### Exercise: comparing longitudinal speed of sound, mean nearest-neighbour distance and elastic constant C11 across crystals of the CsCl type

Let us work through a set of 9 crystals of the CsCl type. Their longitudinal speed of sound, mean nearest-neighbour distance and elastic constant C11 were calculated with GPAW at the r2SCAN level and are listed below.

| crystal | longitudinal speed of sound (km/s) | mean nearest-neighbour distance (Å) | C11 (GPa) |
|---|---|---|---|
| CsAu | 1.883 | 3.7108 | 22.2 |
| BaHg | 2.447 | 3.6215 | 42.8 |
| LiHg | 2.523 | 2.8706 | 48.0 |
| ScAg | 4.642 | 2.9592 | 120.6 |
| WMo | 5.727 | 2.7389 | 516.0 |
| ZrRu | 5.782 | 2.8232 | 360.1 |
| LiMg | 6.252 | 2.9772 | 37.0 |
| VRu | 6.329 | 2.6054 | 347.3 |
| TiRu | 6.731 | 2.6595 | 453.7 |

Now compare longitudinal speed of sound with mean nearest-neighbour distance. On the whole, the crystals with a higher longitudinal speed of sound are the ones whose mean nearest-neighbour distance is smaller. An exception appears with LiMg and LiHg. Although LiMg has the higher longitudinal speed of sound (6.252 km/s against 2.523 km/s), its mean nearest-neighbour distance of 2.9772 Å is larger than the 2.8706 Å of LiHg.